Below are 14 films with (001) faces that contain iron. We calculated their density of states near the Fermi level and net spin moment per atom with WC, using FLEUR MaX-R8.1. The crystal structures were relaxed beforehand with another method, PBEsol.

```
crystal,crystal structure,film,DOS within 0.2 eV of the Fermi level (states/eV per atom),net moment per atom (μB)
Fe2Co4Rh3(001),–,"12 Å, Fe at the surface",1.59,1.6
Fe(001),bcc,5.6 Å,1.51,2.6
MnFe2(001),Fmmm,11.9 Å,1.25,1.7
MnFe2Ni3(001),P2/m,6.1 Å,1.19,1.7
Fe4Co(001),I4/mmm,7.0 Å,1.19,2.5
FeCo4Ru(001),–,"8 Å, Ru at the surface",1.16,1.5
FeCo2(001),–,"8 Å, Fe at the surface",1.05,1.9
Al3Fe2(001),I4/mmm,21.4 Å,0.86,0.0
Al3Fe4(001),–,"10 Å, Al at the surface",0.74,1.1
AlIn2Fe4(001),–,"10 Å, In at the surface",0.73,1.2
AlGa2Fe4(001),–,"10 Å, Ga at the surface",0.69,1.2
AlFe4Si2(001),–,"10 Å, Si at the surface",0.58,1.2
MgFe2O3(001),–,"13 Å, Fe at the surface",0.53,1.3
MgFeNiO3(001),–,"13 Å, Ni at the surface",0.52,0.9
```

Crystals with a larger net spin moment per atom tend to have a higher density of states near the Fermi level as well. The trend is not strict. For MgFe2O3(001) the net spin moment per atom is 1.3 μB, for Al3Fe2(001) it is 0.0 μB. So MgFe2O3(001) has the larger net spin moment per atom. But the density of states near the Fermi level of MgFe2O3(001) (0.53 states/eV per atom) is lower than that of Al3Fe2(001) (0.86 states/eV per atom). Compare Fe4Co(001) with Fe2Co4Rh3(001) as well. The net spin moment per atom is 2.5 μB for Fe4Co(001) and 1.6 μB for Fe2Co4Rh3(001). So Fe4Co(001) has the larger net spin moment per atom. But the density of states near the Fermi level of Fe4Co(001) (1.19 states/eV per atom) is lower than that of Fe2Co4Rh3(001) (1.59 states/eV per atom). This is a further exception. Fe2Co4Rh3(001) has the highest density of states near the Fermi level in the table, with 1.59 states/eV per atom. MgFeNiO3(001) has the lowest density of states near the Fermi level, with 0.52 states/eV per atom. The mean density of states near the Fermi level is 0.72 states/eV per atom for the 5 crystals that contain aluminium. It is 1.11 states/eV per atom for the remaining crystals.